### Results for crystals of space group Pm that contain germanium: band gaps

The table lists the band gaps of 7 crystals of space group Pm that contain germanium, calculated with MS2 in VASP. The crystal structures were relaxed beforehand with a different method, r2SCAN. The column for mean atomic mass follows directly from each formula and involves no calculation of the crystal.

| crystal | band gap (eV) | mean atomic mass (u) |
|---|---|---|
| ZrHfGe2O8 | 4.153 | 45.2 |
| Si2GeSnO8 | 2.808 | 31.3 |
| ZrPt3Si2Ge2 | 0.000 | 109.7 |
| Si3Ge3N8 | 3.685 | 29.6 |
| Si5GeN8 | 4.523 | 23.2 |
| Si3Ge3Sn2 | 0.000 | 67.4 |
| ZrSi2GeO8 | 1.846 | 29.0 |

Most crystals with a larger band gap show a lower mean atomic mass. ZrHfGe2O8 departs from the tendency relative to ZrSi2GeO8: a larger band gap (4.153 eV against 1.846 eV) with a higher mean atomic mass (45.2 u against 29.0 u).

These calculations do not show whether all of these crystals can be made. Some exist only on paper.